**Calculated mean nearest-neighbour distance and formation energy for crystals of four elements**

SevenNet 0.13.0 was used with SevenNet-l3i5 to calculate mean nearest-neighbour distance and formation energy. The calculations cover 7 crystals of four elements. The table below gives the results.

| crystal | mean nearest-neighbour distance (Å) | formation energy (eV/atom) |
|---|---|---|
| HfGe2SnO8 (Cmm2) | 1.950 | -2.041 |
| LaScAl2O6 (Imm2) | 1.976 | -3.211 |
| MnCr4FeB4 (P4/m) | 2.050 | -0.482 |
| Sc3Hf2N3O4 (Immm) | 2.053 | -2.196 |
| Y4ZrHf3O14 (R-3m) | 2.133 | -3.521 |
| Al4NiPt2Ir (Pmm2) | 2.562 | -0.909 |
| Sc2GeTe2Se2 (I-4m2) | 2.818 | -0.970 |

- The highest formation energy in the table is that of MnCr4FeB4, -0.482 eV/atom. The lowest is that of Y4ZrHf3O14, -3.521 eV/atom.
- In this table, the formation energy and the mean nearest-neighbour distance show no clear relation.
- The 4 crystals that contain oxygen have a mean formation energy of -2.742 eV/atom. The other crystals have a mean formation energy of -0.787 eV/atom.